The table below lists formation energy and mean nearest-neighbour distance for 12 crystals of space group R3m, calculated with LDA in SIESTA.

| crystal | formation energy (eV/atom) | mean nearest-neighbour distance (Å) |
|---|---|---|
| Ga2In3AsN4 | -0.31 | 2.107 |
| Ga7As5N2 | -0.24 | 2.228 |
| Al3Ga2AsP4 | -0.49 | 2.363 |
| NiAgAsCl | -0.19 | 2.376 |
| ZnNiTe2 | 0.12 | 2.465 |
| AlIn4As5 | -0.27 | 2.567 |
| V6Bi3Sb | 0.10 | 2.649 |
| GaIn4Sb3As2 | -0.13 | 2.662 |
| Mg2SnPb2S5 | -1.00 | 2.740 |
| GeSnTeSe | -0.28 | 2.864 |
| Bi3SbTe3S3 | -0.31 | 2.916 |
| BiSb7Te12 | -0.14 | 3.028 |

Mean nearest-neighbour distance ranges from 2.107 Å for Ga2In3AsN4 to 3.028 Å for BiSb7Te12. Sorted by mean nearest-neighbour distance, the formation energy values are scattered without a clear pattern.